Here are 9 oxygen-doped crystals that contain nitrogen. The distance to the site's neighbours, maximum gap near the Fermi level and substitution energy in each row come from PBE calculations run in VASP.

| crystal | crystal structure | defect | mean distance to neighbours (Å) | max. gap near the Fermi level (eV) | substitution energy (eV) |
|---|---|---|---|---|---|
| Sc5InN6 | Cmmm | O-doped, cell of 24 atoms | 2.326 | 0.5 | -2.836 |
| Sc4InN5 | C2/m | O-doped, cell of 30 atoms | 2.328 | 0.8 | -2.773 |
| Hf3N4 | I-43d | O-doped, cell of 28 atoms | 2.481 | 1.1 | -1.832 |
| Zr3Ge3N8 | R3 | O-doped, cell of 28 atoms | 2.085 | 0.6 | -1.669 |
| Al2Ga3InN6 | Cm | O-doped, cell of 24 atoms | 2.086 | 1.2 | -1.295 |
| GaN | wurtzite | O-doped, cell of 36 atoms | 2.054 | 1.5 | -0.892 |
| Ge3N4 | I-43d | O-doped, cell of 28 atoms | 1.955 | 1.1 | -0.725 |
| GaAlN2 | Cm | O-doped, cell of 36 atoms | 2.015 | 2.4 | -0.566 |
| AlN | P6_3/mmc | O-doped, cell of 32 atoms | 2.049 | 3.0 | 0.219 |

The substitution energy ranges from -2.836 eV for O-doped Sc5InN6 up to 0.219 eV for O-doped AlN. Crystals with a larger maximum gap near the Fermi level mostly have a higher substitution energy too. O-doped Al2Ga3InN6 and O-doped Ge3N4 go against this. O-doped Al2Ga3InN6 has the larger maximum gap near the Fermi level, 1.2 eV to 1.1 eV, while its substitution energy of -1.295 eV is lower than the -0.725 eV of O-doped Ge3N4. The 3 crystals that contain indium have a mean substitution energy of -2.301 eV. The others average -0.911 eV. All defects here are neutral. Their energies assume atoms are exchanged with the pure elements.